The mean nearest-neighbour distance and density of crystals of two elements

The table below lists the mean nearest-neighbour distance and density of 8 crystals of two elements, calculated with SevenNet-0 in SevenNet. It should be kept in mind that the mean atomic mass follows from the formula and is therefore not an outcome of the calculations.

| crystal | mean atomic mass (u) | mean nearest-neighbour distance (Å) | density (g/cm³) |
|---|---|---|---|
| HfOs (CsCl type) | 184.4 | 2.8234 | 17.67 |
| Mn3Al (Fm-3m) | 47.9 | 2.4764 | 6.81 |
| TiZn (CsCl type) | 56.6 | 2.7241 | 6.04 |
| Si3Sb4 (Fd-3m) | 81.6 | 2.6728 | 5.13 |
| ZnAl (Pmma) | 46.2 | 2.7510 | 4.79 |
| FeF3 (R-3c) | 28.2 | 1.9557 | 3.32 |
| MgF2 (fluorite) | 20.8 | 2.1702 | 3.29 |
| BeAl (WC type) | 18.0 | 2.5045 | 2.35 |

Of the crystals in the table, HfOs has the highest density (17.67 g/cm³) and BeAl the lowest (2.35 g/cm³). As a general tendency, rather than a rule, the crystals with a higher density are also those with a higher mean atomic mass. The tendency does not hold for Mn3Al and Si3Sb4. The density is 6.81 g/cm³ for Mn3Al and 5.13 g/cm³ for Si3Sb4, but the mean atomic mass of Mn3Al, 47.9 u, is lower than the 81.6 u of Si3Sb4. The volume per atom of Si3Sb4 is 26.44 Å³, compared with 11.69 Å³ for Mn3Al. This alone explains why Si3Sb4 is the less dense of the two despite its heavier atoms, since density is obtained by dividing the mean atomic mass by the volume per atom.